# Films that contain molybdenum: surface energy and work function

Below are the surface energy and work function of 17 films that contain molybdenum. They were calculated with PBEsol. The program was the unnamed code.

```
crystal          crystal structure    film  surface energy (J/m²)  work function (eV)
ZrMoN2(11-20)                P-6m2   6.0 Å                   1.95                 3.7
Ta6Mo(001)                    C2/m  21.7 Å                   3.06                 3.9
Ta3WMo2(101)                P4/mmm   6.1 Å                   3.52                 3.9
Ti3MoSi2C6(100)                 C2   9.7 Å                   1.60                 4.0
Ti3Al2Mo(10-10)              P-3m1   3.9 Å                   2.40                 4.0
Ag2Mo3(100)                   C2/m  13.6 Å                   2.81                 4.1
Ta2Mo2CN(100)                I-4m2   6.5 Å                   2.36                 4.2
W5Mo2(100)                    Fmmm   4.7 Å                   4.08                 4.3
MoSi2(11-20)                P6_222   8.4 Å                   2.38                 4.4
HfMoAs2(010)                  Imm2   7.1 Å                   1.91                 4.5
NbAlMo(11-20)                 P3m1   4.5 Å                   2.36                 4.5
TaMo3N4(10-10)               P-3m1   7.4 Å                   2.38                 4.6
MoAs2(010)                    C2/m   9.8 Å                   1.62                 4.7
Ta2NbWMo2(010)                Cmm2   4.6 Å                   2.87                 4.7
Nb4WMo5(110)                P4/mmm   6.8 Å                   3.07                 4.7
Pd4Mo(10-11)                  R-3m   9.5 Å                   2.12                 4.8
MoN(10-10)                P6_3/mmc  12.3 Å                   2.33                 4.9
```

The work function does not follow the surface energy in any clear way here. 4 crystals in the table contain tungsten. Their mean surface energy is 3.38 J/m². The mean for the other crystals is 2.25 J/m². The surface energy is almost equal for Ta6Mo(001) (3.06 J/m²) and Nb4WMo5(110) (3.07 J/m²). The work function is not. It is 3.9 eV for Ta6Mo(001) and 4.7 eV for Nb4WMo5(110).